## Calculated Debye temperature and lattice parameter a of crystals of space group Pmm2 that contain platinum

The table lists Debye temperature and lattice parameter a for 9 crystals of space group Pmm2 that contain platinum, calculated with SevenNet-0 in SevenNet.

```
crystal      elastic Debye temperature (K)  a (Å)
CoNi2Pt                             342.62  2.633
Fe2Co2Ni3Pt                         317.03  3.536
NiCu5AgPt                           281.87  3.667
PtRhMo2                             280.33  2.762
Fe2CoNi2Pt3                         269.70  3.719
Fe2Ni2AuPt3                         258.29  3.745
MnFe2Ni2Pt3                         250.99  3.580
AgPtMo2                             227.16  2.691
AgAuPt2                             179.61  2.831
```

Of all entries, Fe2Ni2AuPt3 shows the largest lattice parameter a (3.745 Å) and CoNi2Pt the smallest (2.633 Å). In this table, lattice parameter a and Debye temperature appear unrelated. Fe2Co2Ni3Pt and MnFe2Ni2Pt3 are nearly matched in lattice parameter a, at 3.536 Å and 3.580 Å. Their Debye temperature values, 317.03 K and 250.99 K, are not. Mean lattice parameter a: 3.645 Å for the 4 crystals that contain iron, 2.917 Å for the remaining ones.